### Computed density of states near the Fermi level, formation energy and mean nearest-neighbour distance for a set of crystals that contain cobalt

We compute the density of states near the Fermi level, formation energy and mean nearest-neighbour distance of 6 crystals that contain cobalt with revPBE, using VASP 6.6.1, and collect the results in the table below. We obtain the mean atomic mass from the chemical formula, not from the calculations.

| crystal | mean atomic mass (u) | DOS within 0.2 eV of the Fermi level (states/eV per atom) | formation energy (eV/atom) | mean nearest-neighbour distance (Å) |
|---|---|---|---|---|
| CoAg (WC type) | 83.4 | 0.9 | 0.4302 | 2.74 |
| Co2Ge (P6_3/mmc) | 63.5 | 1.1 | -0.0570 | 2.39 |
| TiCo2Mo (Heusler) | 65.4 | 0.7 | -0.0837 | 2.61 |
| TaCo2Rh (P4/mmm) | 100.4 | 0.9 | -0.3238 | 2.64 |
| TaCo2Ir (P4/mmm) | 122.8 | 0.8 | -0.3807 | 2.66 |
| CoSi2 (fluorite) | 38.4 | 0.4 | -0.4362 | 2.33 |

A higher formation energy mostly goes with a higher density of states near the Fermi level in this set. Compared with Co2Ge, CoAg has a higher formation energy (0.4302 eV/atom against -0.0570 eV/atom), yet a lower density of states near the Fermi level (0.9 states/eV per atom against 1.1 states/eV per atom), contrary to the trend.